Results for nitrogen vacancies: calculated outward shift of the neighbours, maximum shift of a host atom, gap between filled and empty levels and maximum atomic spin moment

The 10 nitrogen vacancies considered here were each calculated with PBEsol, using VASP, and their outward shift of the neighbours, maximum shift of a host atom, gap between filled and empty levels and maximum atomic spin moment are collected in the table.

```
crystal      crystal structure                                                                defect  mean outward shift of neighbours (Å)  max. shift of a host atom (Å)  gap between filled and empty levels (eV)  max. spin moment of an atom (μB)
ScAl4InN6                 P3m1                             N vacancy (site 5 of 6), cell of 35 atoms                                  −0.1                           0.08                                     0.071                             0.153
Si3N4                   P6_3/m                             N vacancy (site 1 of 2), cell of 41 atoms                                  −0.1                           0.09                                     0.000                             0.102
BN                      Cmc2_1  N vacancy, −3% biaxial strain in the (10-10) plane, cell of 31 atoms                                   0.0                           0.12                                     0.491                             0.206
ScAl2In3N6                P3m1                             N vacancy (site 6 of 6), cell of 35 atoms                                  −0.1                           0.16                                     0.000                             0.077
AlBN2                     P3m1                             N vacancy (1-fold site), cell of 35 atoms                                   0.2                           0.16                                     0.492                             0.241
Zr3Si3N8                    R3                            N vacancy (next to 3 Si), cell of 27 atoms                                   0.0                           0.18                                     0.000                             0.071
BeSiN2                  Pna2_1                             N vacancy (site 2 of 2), cell of 31 atoms                                   0.0                           0.19                                     0.233                             0.157
AlGaB2N4                  Amm2                             N vacancy (next to 2 B), cell of 31 atoms                                   0.2                           0.28                                     0.127                             0.140
ZrSi3GeSnN8                R3m             N vacancy (next to 1 Ge, 2 Si and 1 Zr), cell of 27 atoms                                   0.0                           0.37                                     0.077                             0.216
Si4GeSnN8                   Pm                             N vacancy (site 1 of 8), cell of 27 atoms                                  −0.1                           0.57                                     0.000                             0.134
```

Averaged over the 3 crystals that contain boron, the gap between filled and empty levels is 0.370 eV. The remaining crystals average 0.054 eV. The data suggest a general tendency: where the gap between filled and empty levels is larger, the maximum atomic spin moment is usually larger too. One departure from the trend concerns the N vacancy in BeSiN2 and the N vacancy in ZrSi3GeSnN8. With 0.233 eV against 0.077 eV, the N vacancy in BeSiN2 has the larger gap between filled and empty levels, but its maximum atomic spin moment (0.157 μB) is smaller than that of the N vacancy in ZrSi3GeSnN8 (0.216 μB).